Density of states near the Fermi level, outward shift of the neighbours and defect formation energy across oxygen vacancies

The following table gives density of states near the Fermi level, outward shift of the neighbours and defect formation energy for 9 oxygen vacancies. The values were obtained from r2SCAN calculations performed with VASP.

| crystal | crystal structure | defect | DOS within 0.4 eV of the Fermi level (states/eV per atom) | mean outward shift of neighbours (Å) | defect formation energy (eV) |
|---|---|---|---|---|---|
| CsO2 | I4/mmm | O vacancy, cell of 23 atoms | 1.8 | -0.64 | 0.5 |
| TaWO4 | P-42_1m | O vacancy (next to 2 Ta and 1 W), cell of 23 atoms | 0.4 | -0.14 | 6.2 |
| Sr2TiNbO6 | P4/mmm | O vacancy (next to 1 Nb and 1 Ti), cell of 29 atoms | 0.3 | -0.05 | 6.7 |
| Ti3NbO8 | Pmm2 | O vacancy (site 5 of 6), cell of 23 atoms | 0.4 | 0.01 | 5.7 |
| TaNb2VO8 | Cmm2 | O vacancy (site 4 of 4), cell of 23 atoms | 0.3 | 0.06 | 6.6 |
| Na3InO2 | Pmmm | O vacancy (next to 2 In and 4 Na), cell of 23 atoms | 0.2 | 0.10 | 1.5 |
| ReWO6 | Cmmm | O vacancy (site 2 of 6), cell of 23 atoms | 0.3 | 0.17 | 4.2 |
| CrO2 | P4_2/mnm | O vacancy, cell of 23 atoms | 0.3 | 0.20 | -0.6 |
| ReW2O9 | Cmmm | O vacancy (site 1 of 4), cell of 23 atoms | 0.2 | 0.24 | 3.7 |

Of all entries, the outward shift of the neighbours is largest for the O vacancy in ReW2O9, at 0.24 Å, and smallest for the O vacancy in CsO2, at -0.64 Å. Density of states near the Fermi level and outward shift of the neighbours broadly run against each other in this set, with a higher density of states near the Fermi level usually matched by a smaller outward shift of the neighbours. The tendency does not hold for the O vacancy in CrO2 compared with the O vacancy in Na3InO2. Although the density of states near the Fermi level of the O vacancy in CrO2 is higher, 0.3 states/eV per atom as opposed to 0.2 states/eV per atom, its outward shift of the neighbours of 0.20 Å is larger than the 0.10 Å of the O vacancy in Na3InO2. Defect energies are stated for neutral defects, with atoms exchanged with the pure elements.